### Computed minimum direct gap, density and volume per atom, crystals that contain silicon

The table gives minimum direct gap, density and volume per atom for 11 crystals that contain silicon, calculated with PBE+U in the unnamed plane-wave code.

```
crystal    structure  minimum direct gap (eV)  density (g/cm³)  volume per atom (Å³)
Si3GeO8       P4/mmm                      0.9              4.7                 8.340
Zr2TiSiO8       Cmm2                      2.3              4.8                11.143
Zr2SiGeO8       Cmm2                      2.5              5.2                10.904
Zr2HfSiO8       Cmm2                      2.6              6.1                11.652
SnSiO4         F-43m                      2.8              2.6                22.778
Si2SnO6         C222                      3.2              3.0                16.530
SiGeO4         F-43m                      4.0              2.4                19.243
TiSi2O6         C222                      4.3              2.3                16.027
TiSiO4         F-43m                      4.3              1.8                21.013
Si2GeO6         C222                      4.5              2.8                14.893
ZrSiO4         F-43m                      4.9              2.1                23.735
```

At the top of the range in volume per atom stands ZrSiO4, with 23.735 Å³. At the bottom stands Si3GeO8, with 8.340 Å³. On the whole, the density is lower where the volume per atom is larger. Not every pair follows the tendency. Zr2HfSiO8 has a larger volume per atom than Si3GeO8 (11.652 Å³ and 8.340 Å³), but its density is higher (6.1 g/cm³ and 4.7 g/cm³). Mean atomic mass explains it. For Zr2HfSiO8 it is 43.1 u, for Si3GeO8 only 23.7 u. Since density is this mass divided by the volume per atom, Zr2HfSiO8 ends up denser even with its larger volume per atom. The same holds for SnSiO4 compared with TiSi2O6. The volume per atom of SnSiO4, 22.778 Å³, is larger than the 16.027 Å³ of TiSi2O6, yet its density, 2.6 g/cm³, is higher than 2.3 g/cm³. Heavier atoms make SnSiO4 denser than TiSi2O6: they average 35.1 u, compared with 22.2 u. That outweighs the larger volume per atom of SnSiO4, since density is mean atomic mass divided by volume per atom.